Crystals that contain selenium compared by minimum optical phonon frequency and formation energy

The table lists 8 crystals that contain selenium with their minimum optical phonon frequency and formation energy. All values come from SevenNet-l3i5+D3(BJ) calculations run in SevenNet.

| crystal | structure | min. optical phonon at Γ (cm⁻¹) | formation energy (eV/atom) |
|---|---|---|---|
| BiSbTeSe2 | R-3m | 22.3 | −0.2664 |
| CdCu2GeSe4 | I-42m | 39.6 | −0.2904 |
| Ga8Te3Se3S2 | Pm | 14.5 | −0.4871 |
| Sn4SeS7 | Pm | 23.2 | −0.5141 |
| Ga3SeS2 | C2/m | 52.5 | −0.6734 |
| Mg2ZnHgSe4 | Cm | 27.3 | −0.7927 |
| TiPtSe2S2 | Pm | 45.4 | −0.8292 |
| Zr2Se3S | Cm | 57.4 | −1.3925 |

Put the formation energy next to the minimum optical phonon frequency. Where the formation energy is higher, the minimum optical phonon frequency is mostly lower. Not every pair follows this. For CdCu2GeSe4, the formation energy is −0.2904 eV/atom, above the −0.5141 eV/atom of Sn4SeS7. But the minimum optical phonon frequency of CdCu2GeSe4 is 39.6 cm⁻¹, which is higher than the 23.2 cm⁻¹ of Sn4SeS7. In the table, Zr2Se3S has the highest minimum optical phonon frequency. That value is 57.4 cm⁻¹. At the other end sits Ga8Te3Se3S2, with 14.5 cm⁻¹.